Fermi velocity, density and density of states near the Fermi level computed for crystals that contain copper

The table lists the Fermi velocity, density and density of states near the Fermi level of 12 crystals that contain copper, as calculated with PBEsol in SIESTA. Mean atomic masses are taken from the chemical formula and are not results of the calculations.

```
crystal            mean Fermi velocity (×10⁵ m/s)  density (g/cm³)  mean atomic mass (u)  DOS within 0.2 eV of the Fermi level (states/eV per atom)
InCu2Au (F-43m)                             13.05            11.81                109.72                                                      0.260
CuRh2 (I4/mmm)                               3.22            11.51                 89.79                                                      1.401
NiCuAgBi (F-43m)                             5.88            10.99                109.77                                                      0.363
Nb2CuRu (Cmmm)                               4.50             9.67                 87.61                                                      0.848
CdCu (P4/mmm)                               14.02             9.50                 87.98                                                      0.251
AlCuAg (I4mm)                               11.07             7.72                 66.13                                                      0.222
AlCu3 (Pmmm)                                10.34             7.50                 54.41                                                      0.283
CuBiTe2 (R3m)                                3.95             6.80                131.93                                                      0.327
SrCuO2 (P4/mmm)                              6.59             5.81                 45.79                                                      0.184
CuS (rock salt)                              7.84             5.66                 47.80                                                      0.503
LiAlCu2 (Heusler)                           11.13             5.46                 40.25                                                      0.272
InCuTeS (R3m)                                3.38             5.39                 84.51                                                      0.291
```

A tendency is seen for the mean atomic mass to be higher in crystals whose density is higher. Nb2CuRu does not follow this tendency. Compared with CuBiTe2, it has the higher density (9.67 g/cm³ against 6.80 g/cm³), but the lower mean atomic mass (87.61 u against 131.93 u). For CuBiTe2, heavier atoms are combined with a lower density than for Nb2CuRu. The explanation lies in the volume per atom, which is 32.2 Å³ for CuBiTe2 and only 15.1 Å³ for Nb2CuRu. Despite almost equal values of density, 5.46 g/cm³ for LiAlCu2 and 5.39 g/cm³ for InCuTeS, the mean atomic mass is 40.25 u for the one and 84.51 u for the other.